**Formation energy, density and mean nearest-neighbour distance for crystals that contain niobium**

For 12 crystals that contain niobium, the formation energy, density and mean nearest-neighbour distance were calculated in VASP 6.6.1 with r2SCAN. The results are tabulated here.

```
crystal        structure  formation energy (eV/atom)  density (g/cm³)  mean nearest-neighbour distance (Å)
Ti3NbO8             Pmm2                      -3.140             2.89                               1.8735
Sr2ScNbO6         P4/mmm                      -3.394             5.08                               2.1354
TiNbSiC              R3m                      -0.632             5.52                               2.2866
Sr2ZrNbO6           I4/m                      -3.364             5.58                               2.1548
Zr2NbVO8             I-4                      -3.288             5.78                               1.9568
LuScNb2O8             P2                      -3.426             6.14                               1.9521
Nb2AsN                Pc                      -0.680             7.41                               2.2186
Zr3NbN4           I4/mmm                      -1.774             7.48                               2.2649
TiTaNbCN2             Pm                      -1.071             8.82                               2.0948
NbAg                R-3m                       0.310             9.48                               2.8317
Nb3AlPtMo3            R3                      -0.284            10.05                               2.5867
TiNbAl2Co2Pt2       Pmmm                      -0.530            10.41                               2.6258
```

In most cases, the formation energy is higher where the mean nearest-neighbour distance is larger. One case against the trend: for Sr2ScNbO6 the mean nearest-neighbour distance is 2.1354 Å and the formation energy is -3.394 eV/atom, for Ti3NbO8 the mean nearest-neighbour distance is 1.8735 Å and the formation energy is -3.140 eV/atom. The larger mean nearest-neighbour distance here comes with the lower formation energy. The same holds for Sr2ZrNbO6 against TiTaNbCN2: mean nearest-neighbour distance 2.1548 Å against 2.0948 Å, hence larger for Sr2ZrNbO6, while the formation energy of Sr2ZrNbO6 (-3.364 eV/atom) is lower than the -1.071 eV/atom of TiTaNbCN2.

The results do not establish that every crystal can be made. Some of them exist only on paper.